# Results for crystals of space group C2/m that contain oxygen: net spin moments per atom

Using VASP 6.6.1 with r2SCAN, I obtained the net spin moments per atom of 10 crystals of space group C2/m that contain oxygen, listed in the table below. The structures used here are those obtained from an earlier relaxation with PBE+U. I derived the mean atomic mass from the chemical formula, not from the calculations.

| crystal | mean atomic mass (u) | net moment per atom (μB) |
|---|---|---|
| Li3Mn2GaO6 | 24.7 | 0.00 |
| Sr2Cd3Ni7O14 | 44.1 | 0.00 |
| V7SbO12 | 33.5 | 0.70 |
| Rb2K2Co3O6 | 40.1 | 0.39 |
| Li2Ni2SeO6 | 27.8 | 0.00 |
| Rb4Cr2NiO6 | 46.2 | 0.00 |
| CrGe2Sn7O20 | 44.9 | 0.07 |
| FeCo4SbO8 | 38.7 | 0.36 |
| BaMn3O6 | 39.8 | 1.10 |
| V3CoAg4O8 | 48.2 | 0.50 |

I could not identify a clear trend linking the mean atomic masses to the net spin moments per atom in this set. I find a mean net spin moment per atom of 0.00 μB for the 3 crystals that contain nickel, and 0.45 μB for the rest. The mean atomic mass of Rb2K2Co3O6 (40.1 u) is close to that of BaMn3O6 (39.8 u), whereas the net spin moment per atom is 0.39 μB for Rb2K2Co3O6 and 1.10 μB for BaMn3O6.